Data on crystals of space group Fd-3m: band gap, elastic constant C44 and elastic constant C11

The values in this table are calculated band gap, elastic constant C44 and elastic constant C11 for 10 crystals of space group Fd-3m, obtained with PBEsol as implemented in VASP 6.6.1.

| crystal | band gap (eV) | C44 (GPa) | C11 (GPa) |
|---|---|---|---|
| ZnCu | 0.00 | 98.02 | 133 |
| LiTl | 0.00 | 14.08 | 28 |
| TiS2 | 0.00 | 39.24 | 83 |
| ZrS2 | 0.28 | 35.86 | 68 |
| MnO2 | 0.32 | 88.43 | 175 |
| Zr3N4 | 0.50 | 104.28 | 298 |
| V2Cd2O7 | 1.45 | 96.19 | 298 |
| Ta2Zn2O7 | 1.63 | 64.45 | 272 |
| CsAlS2 | 1.88 | 21.85 | 46 |
| RbAlO2 | 3.35 | 74.19 | 119 |

ZnCu and V2Cd2O7 have nearly the same elastic constant C44, 98.02 GPa and 96.19 GPa, but clearly different elastic constants C11, 133 GPa and 298 GPa. The elastic constant C44 and the elastic constant C11 tend to rise together: a higher elastic constant C44 usually goes with a higher elastic constant C11. ZnCu departs from this pattern relative to Ta2Zn2O7. Its elastic constant C44 is higher, 98.02 GPa against 64.45 GPa, while its elastic constant C11 is lower, 133 GPa against 272 GPa. Averaged over the 3 crystals that contain sulfur, the elastic constant C11 is 66 GPa. For the rest it is 189 GPa.